Table: mean nearest-neighbour distance, density and effective hole mass for crystals that contain indium

In this table you will find 14 crystals that contain indium. I computed their mean nearest-neighbour distance, density and effective hole mass with PBEsol, running the unnamed code. The mean atomic mass in the table is not a result of the calculations. It follows directly from the formula.

```
crystal        structure  mean nearest-neighbour distance (Å)  density (g/cm³)  hole mass (mₑ)  mean atomic mass (u)
AlGa3In2P6            Cm                                2.321            4.101            0.22                    54
AlGaInP3            C222                                2.397            3.851            0.24                    51
Al3InN4             P3m1                                1.914            4.488            0.74                    31
KZnInH6            P-6m2                                1.804            2.795            0.99                    25
Sc4InBP6            P3m1                                2.411            3.153            0.47                    41
YAl2InN4           I-4m2                                2.033            5.851            0.36                    39
In2TeS            P2_1/m                                2.750            5.843            0.28                    97
Al5In2Sb4AsP2         Cm                                2.523            4.383            0.27                    71
Al2Ga3InP6            Cm                                2.307            3.670            0.27                    47
In2IBr              C2/m                                3.102            5.556            0.23                   109
Lu3InN4             C2/c                                2.320           11.132            0.44                    87
YGa2In3N6           P3m1                                2.264            7.688            1.22                    55
Sc4AlInN6           C2/m                                2.160            5.132            0.49                    34
Y6AlInN8            C2/m                                2.325            6.126            0.68                    49
```

If I compare two crystals from the table, the one with the larger mean nearest-neighbour distance more often than not has the higher mean atomic mass. Not every pair fits. For Sc4InBP6 and YGa2In3N6 the mean nearest-neighbour distance is 2.411 Å and 2.264 Å, the mean atomic mass 41 u and 55 u, so Sc4InBP6 has the lower mean atomic mass in spite of its larger mean nearest-neighbour distance. Likewise, AlGaInP3 has a larger mean nearest-neighbour distance than Lu3InN4, at 2.397 Å compared with 2.320 Å, while its mean atomic mass, 51 u, is lower than that of Lu3InN4, which is 87 u. Al2Ga3InP6 and Lu3InN4 have nearly the same mean nearest-neighbour distance (2.307 Å and 2.320 Å), but their mean atomic mass differs clearly: 47 u against 87 u. I find the largest mean nearest-neighbour distance for In2IBr, at 3.102 Å, and the smallest for KZnInH6, at 1.804 Å.